The rows hold 8 crystals that contain carbon. Their volume per atom and band gap are calculated values, obtained with PBE in the unnamed plane-wave code. The mean atomic masses need no calculation. The formulas fix them.

```
crystal     structure  volume per atom (Å³)  mean atomic mass (u)  band gap (eV)
Nb4C            F-43m                  20.6                  76.7            0.0
K2MgGaC6N6      Fm-3m                  20.4                  20.5            0.0
Be3CCl2         P-3m1                  15.9                  18.3            2.3
Ga2C           I4/mmm                  13.7                  50.5            0.0
Mo2C3            R-3m                  13.6                  45.6            0.2
Zr2Ti3C5       I4/mmm                  11.4                  38.6            0.0
CO2              Imma                  11.3                  14.7            4.3
SiB5C            C2/m                   8.9                  13.4            2.5
```

Sort the rows by band gap, and the mean atomic mass mostly falls. One exception is Mo2C3. Its band gap is larger than that of K2MgGaC6N6, 0.2 eV against 0.0 eV. Yet its mean atomic mass is higher, 45.6 u against 20.5 u.